In VASP 6.6.1, we ran PBE calculations on 13 crystals of the ReO3 type. The table holds the resulting density and lattice parameter a. The column with the mean atomic mass was not calculated in the simulations but taken from the formula of each crystal.

| crystal | density (g/cm³) | mean atomic mass (u) | a (Å) |
|---|---|---|---|
| BiTe3 | 4.45 | 147.9 | 6.0448 |
| In3As | 3.72 | 104.8 | 5.7227 |
| Zn3Se | 2.86 | 68.8 | 5.4239 |
| SbS3 | 2.80 | 54.5 | 5.0669 |
| Bi3O | 8.67 | 160.7 | 4.9742 |
| WSe3 | 5.78 | 105.2 | 4.9449 |
| Ho3N | 7.71 | 127.2 | 4.7863 |
| MoP3 | 3.03 | 47.2 | 4.6971 |
| Ga3C | 4.36 | 55.3 | 4.3822 |
| TiC3 | 2.10 | 21.0 | 4.0478 |
| Cu3C | 5.92 | 50.7 | 3.8443 |
| WO3 | 6.83 | 58.0 | 3.8339 |
| AsH3 | 2.72 | 19.5 | 3.6251 |

Of all crystals in the table, Bi3O has the highest density (8.67 g/cm³), and TiC3 has the lowest density (2.10 g/cm³). Crystals with a higher mean atomic mass tend to have a higher density as well.

In3As and Cu3C go against this tendency. The mean atomic mass is 104.8 u for In3As and 50.7 u for Cu3C, so it is higher for In3As, but the density of In3As is lower: 3.72 g/cm³ compared with 5.92 g/cm³. Density is the mean atomic mass divided by the volume per atom. The atoms of In3As are heavier, but its volume per atom is 46.85 Å³, compared with 14.20 Å³ for Cu3C. This larger volume outweighs the heavier mass, so In3As is the less dense of the two.